Using PBE in GPAW, we computed the density and degree of spin polarisation near the Fermi level of 7 crystals of space group R-3m. The table summarizes what came out.

| crystal | density (g/cm³) | degree of spin polarisation (%) |
|---|---|---|
| KTiS2 | 3.0 | 60 |
| LiMnS2 | 3.2 | 82 |
| Y4MgScFe2 | 4.7 | 43 |
| MgFeO2 | 4.8 | 100 |
| Mn2GaAg4Pb | 9.2 | 21 |
| Fe4Ni2Pt | 10.2 | 72 |
| NiPt | 15.5 | 68 |

No clear trend links density to degree of spin polarisation near the Fermi level in this set of crystals. Of the crystals listed, NiPt has the highest density (15.5 g/cm³) and KTiS2 has the lowest density (3.0 g/cm³).